## Ionisation energy, band gap and electron affinity across a set of films with (010) faces

Each row of the table is one of 14 films with (010) faces, and the columns give the ionisation energy, band gap and electron affinity. These numbers were not measured but calculated, with r2SCAN in VASP 6.6.1.

| crystal | crystal structure | film | ionisation energy (eV) | band gap (eV) | electron affinity (eV) |
|---|---|---|---|---|---|
| Au2O3(010) | Fdd2 | 12.8 Å | 6.7 | 0.428 | 6.28 |
| AlGa2In2P5(010) | Cm | 6.0 Å | 5.6 | 0.831 | 4.78 |
| Ga3InAs2P2(010) | Cm | 6.0 Å | 5.4 | 0.674 | 4.72 |
| AlGaIn4N6(010) | Cm | 10.2 Å | 5.3 | 1.000 | 4.28 |
| Ga3Sb2P(010) | Imm2 | 12.5 Å | 4.7 | 0.502 | 4.23 |
| Mg2TaN3(010) | C2/m | 9.2 Å | 4.7 | 0.818 | 3.85 |
| Na2CuF4(010) | P2_1/c | 4.6 Å | 6.2 | 2.370 | 3.81 |
| AlGa3As3P(010) | Cm | 4.0 Å | 5.7 | 2.054 | 3.62 |
| In5Sb2AsP2(010) | Cm | 4.4 Å | 5.3 | 1.759 | 3.53 |
| SiSn(010) | Imm2 | 3.7 Å, H-capped | 5.1 | 1.898 | 3.24 |
| MgZnO2(010) | Pmc2_1 | 16.8 Å | 5.2 | 2.148 | 3.02 |
| MgSiN2(010) | Pna2_1 | 6.5 Å | 5.6 | 3.191 | 2.39 |
| BaSnS2(010) | P2_1/c | 6.2 Å | 4.1 | 2.486 | 1.62 |
| LiBO2(010) | P2_1/c | 10.9 Å | 6.7 | 5.996 | 0.73 |

In this table, the electron affinity and the ionisation energy do not seem to be related in any clear way. It helps to compare groups. Among the 3 crystals that contain oxygen, the ionisation energy averages 6.2 eV, whereas the remaining crystals average 5.2 eV. For Mg2TaN3(010) the electron affinity is 3.85 eV, and for Na2CuF4(010) it is 3.81 eV, which is very close. The ionisation energy of the two is not close at all: 4.7 eV compared with 6.2 eV.